Screening of crystals that contain germanium: elastic constant C11, elastic constant C44 and volume per atom

The table below lists the elastic constant C11, elastic constant C44 and volume per atom of 6 crystals that contain germanium, calculated with PBE in VASP 6.6.1.

```
crystal                    C11 (GPa)  C44 (GPa)  volume per atom (Å³)
Sc3AlGe (Pm-3m)               168.52         22                  25.3
TiGeO4 (F-43m)                115.27         29                  23.1
Ge3Sn (P-4m2)                  99.47         42                  26.9
ZrHfGe2O6 (P4/mmm)            253.41         49                  13.9
TiGe2SnO6 (P4/mmm)            265.71         63                  12.6
TiGeO3 (cubic perovskite)     307.75         75                  11.7
```

The data suggest an inverse tendency: where the elastic constant C11 is higher, the volume per atom is usually smaller. Sc3AlGe and TiGeO4 go against this tendency. Sc3AlGe has the higher elastic constant C11 of the two (168.52 GPa against 115.27 GPa). Yet its volume per atom is larger: 25.3 Å³ against 23.1 Å³. The volume per atom ranges from 11.7 Å³ for TiGeO3 to 26.9 Å³ for Ge3Sn. The mean volume per atom is 15.8 Å³ for the 3 entries that contain titanium and 22.0 Å³ for all other entries.

With PBE, volumes are usually somewhat larger than measured, which makes the densities slightly too low.